**Point defects in crystals that contain tin: calculated change in volume per atom and distance to the site's neighbours**

The table lists the change in volume per atom and distance to the site's neighbours of 9 point defects in crystals that contain tin, calculated with PET-OMat-S in UPET 0.3.1.

| crystal | crystal structure | defect | change in volume (%) | mean distance to neighbours (Å) |
|---|---|---|---|---|
| SiGe2Sn | P3m1 | C-doped, cell of 36 atoms | −3.44 | 2.1231 |
| FeCo2Sn3 | Pmma | 8.33% Ge | −1.66 | 2.5264 |
| SnS2 | Fd-3m | Ge-doped, cell of 48 atoms | −0.99 | 2.4662 |
| SiGe5Sn2 | P3m1 | As-doped, cell of 32 atoms | −0.95 | 2.5412 |
| MgZnSn2O6 | R3 | Ga-doped, cell of 40 atoms | −0.73 | 1.9892 |
| Si7Ge4SnC4 | P3m1 | 4.76% Ga | 0.56 | 2.2932 |
| SiGeSnN4 | Cm | In-doped, cell of 28 atoms | 0.57 | 2.1829 |
| Si3Ge2SnN8 | C2 | In-doped, cell of 28 atoms | 4.76 | 2.1013 |
| Sc2Au2GeSn | P-4m2 | 25% Pb | 7.93 | 3.1085 |

No clear relation between change in volume per atom and distance to the site's neighbours is apparent in this table. Among the entries, the largest change in volume per atom belongs to Sc2Au2GeSn with 25% Pb, at 7.93 %, and the smallest to C-doped SiGe2Sn, at −3.44 %.